**Table of quasiparticle mass enhancement and maximum lasting d-shell moment for a set of crystals that contain ruthenium**

Calculations with PBEsol+DMFT in w2dynamics have now been completed for 13 crystals that contain ruthenium, and the table presents the resulting quasiparticle mass enhancement and maximum lasting d-shell moment. Before the present calculations, PBEsol had been used to relax the crystal structures. The calculations assume a paramagnet at 600 K.

| crystal | structure | mass enhancement | max. lasting moment of a d shell (μB) |
|---|---|---|---|
| LaRu2Ge2 | I4/mmm | 1.097 | 0.07 |
| RuMo | Pmma | 1.152 | 0.12 |
| HfTiRu3 | P4mm | 1.185 | 0.18 |
| Ru3As | Pm-3n | 1.298 | 0.28 |
| RuWMoO8 | Cm | 1.248 | 0.33 |
| GaCo4Ru3 | P4/mmm | 1.536 | 0.36 |
| Ni2Pt12Ru | I4/m | 1.260 | 0.38 |
| AgRu | R-3m | 1.460 | 0.44 |
| AgRu | P4/mmm | 1.455 | 0.45 |
| AlCoCuRu | P4mm | 1.598 | 0.51 |
| GaCoCuRu | P4mm | 1.696 | 0.61 |
| CoRu5Sn6 | C2/m | 1.921 | 0.98 |
| CoPdPtRu | Pmmm | 1.886 | 0.99 |

In general, the larger the maximum lasting d-shell moment, the larger the quasiparticle mass enhancement, with some exceptions. One departure from the trend concerns AgRu (P4/mmm) and GaCo4Ru3. With a maximum lasting d-shell moment of 0.45 μB, AgRu (P4/mmm) lies above GaCo4Ru3 at 0.36 μB, but its quasiparticle mass enhancement, 1.455, is smaller than that of GaCo4Ru3, 1.536. At the upper end of the range, CoRu5Sn6 reaches a quasiparticle mass enhancement of 1.921. At the lower end stands LaRu2Ge2, with 1.097.

The present calculations do not address whether all of these crystals can be made. Certain of them exist only on paper.